For each of 8 point defects in crystals that contain iridium, the following table gives the maximum shift of a host atom and outward shift of the neighbours as calculated with PBE in VASP.

```
crystal	crystal structure	defect	max. shift of a host atom (Å)	mean outward shift of neighbours (Å)
MgAl2Ir	Heusler	Ir vacancy, cell of 31 atoms	2.47	-0.029
La2Ir2I	P6_3/mmc	Ir-on-I antisite, cell of 30 atoms	0.41	-0.353
Co3IrSi3Ge	R3	Si-on-Ir antisite, cell of 32 atoms	0.33	-0.064
Al4CuIrRu2	Pmmm	Al vacancy (next to 4 Cu and 4 Ru), cell of 31 atoms	0.15	-0.086
NiPtIr2Si4	Pm	Si vacancy (site 3 of 4), cell of 31 atoms	0.13	-0.024
Ir2RuWO8	Pmmm	O vacancy (next to 2 Ir and 1 Ru), cell of 23 atoms	0.10	-0.032
Co2Ir	Immm	Ir vacancy, +4.5% biaxial strain in the (010) plane, cell of 23 atoms	0.10	-0.023
Mn3Ir	P6_3/mmc	Ir-on-Mn antisite, cell of 24 atoms	0.06	0.034
```

Moving to entries with a larger maximum shift of a host atom, one usually finds that the outward shift of the neighbours is smaller. One deviation concerns the Ir vacancy in MgAl2Ir and the Al vacancy in Al4CuIrRu2, where the maximum shift of a host atom is larger for the Ir vacancy in MgAl2Ir (2.47 Å, compared with 0.15 Å for the Al vacancy in Al4CuIrRu2) but the outward shift of the neighbours of the Ir vacancy in MgAl2Ir (-0.029 Å) is larger than that of the Al vacancy in Al4CuIrRu2 (-0.086 Å). The smallest outward shift of the neighbours is found for the Ir-on-I antisite in La2Ir2I (-0.353 Å), the largest outward shift of the neighbours for the Ir-on-Mn antisite in Mn3Ir (0.034 Å).